# Calculated density of states near the Fermi level, maximum atomic spin moment and degree of spin polarisation near the Fermi level for crystals of space group Ima2

Below are calculated density of states near the Fermi level, maximum atomic spin moment and degree of spin polarisation near the Fermi level for 7 crystals of space group Ima2. Method: r2SCAN, program: VASP. The crystal structures were relaxed with PBEsol beforehand.

<table>
<tr><th>crystal</th><th>DOS within 0.2 eV of the Fermi level (states/eV per atom)</th><th>max. spin moment of an atom (μB)</th><th>degree of spin polarisation (%)</th></tr>
<tr><td>CoNiB</td><td>0.74</td><td>1.26</td><td>49</td></tr>
<tr><td>CoPtB</td><td>0.56</td><td>1.52</td><td>50</td></tr>
<tr><td>FeSiPb</td><td>0.48</td><td>2.03</td><td>15</td></tr>
<tr><td>FeGePb</td><td>0.48</td><td>2.42</td><td>6</td></tr>
<tr><td>FeNiB</td><td>0.53</td><td>2.44</td><td>59</td></tr>
<tr><td>FeSnPb</td><td>0.53</td><td>2.52</td><td>18</td></tr>
<tr><td>InFePb</td><td>0.49</td><td>2.68</td><td>33</td></tr>
</table>

The 4 crystals that contain lead have a mean density of states near the Fermi level of 0.49 states/eV per atom, the others one of 0.61 states/eV per atom. On the whole, density of states near the Fermi level goes up with degree of spin polarisation near the Fermi level: where the degree of spin polarisation near the Fermi level is higher, the density of states near the Fermi level tends to be higher too. Compare FeNiB and CoNiB: FeNiB has a degree of spin polarisation near the Fermi level of 59 % and CoNiB one of 49 %, so FeNiB has the higher degree of spin polarisation near the Fermi level. Its density of states near the Fermi level is lower, though: 0.53 states/eV per atom for FeNiB, 0.74 states/eV per atom for CoNiB.